The maximum atomic spin moment and maximum gap near the Fermi level of indium vacancies

The table covers 7 indium vacancies. Its columns give the maximum atomic spin moment and maximum gap near the Fermi level, as calculated with LDA in SIESTA. The geometries come from an earlier relaxation with PBE.

<table>
<tr><th>crystal</th><th>crystal structure</th><th>defect</th><th>max. spin moment of an atom (μB)</th><th>max. gap near the Fermi level (eV)</th></tr>
<tr><td>ScAl2InO6</td><td>R3</td><td>In vacancy, cell of 39 atoms</td><td>0.46</td><td>3.109</td></tr>
<tr><td>ScInO3</td><td>R32</td><td>In vacancy, cell of 39 atoms</td><td>0.50</td><td>2.487</td></tr>
<tr><td>ScIn3O6</td><td>R3</td><td>In vacancy (site 1 of 3), cell of 29 atoms</td><td>0.52</td><td>1.731</td></tr>
<tr><td>GaInO3</td><td>P6_3/mmc</td><td>In vacancy, cell of 29 atoms</td><td>0.36</td><td>1.220</td></tr>
<tr><td>LiInSnO4</td><td>Pmc2_1</td><td>In vacancy, cell of 27 atoms</td><td>0.63</td><td>1.218</td></tr>
<tr><td>In2O3</td><td>R-3c</td><td>In vacancy, cell of 29 atoms</td><td>0.55</td><td>0.711</td></tr>
<tr><td>Ga3InN4</td><td>P6_3mc</td><td>In vacancy, cell of 31 atoms</td><td>0.71</td><td>0.322</td></tr>
</table>

Among these crystals, the maximum atomic spin moment is largest for the In vacancy in Ga3InN4 and smallest for the In vacancy in GaInO3. The values are 0.71 μB and 0.36 μB. The table shows a tendency. The larger the maximum atomic spin moment, the smaller the maximum gap near the Fermi level, in most cases. The In vacancy in ScInO3 goes against this tendency when set beside the In vacancy in GaInO3. Its maximum atomic spin moment is larger (0.50 μB against 0.36 μB). Its maximum gap near the Fermi level is larger (2.487 eV against 1.220 eV).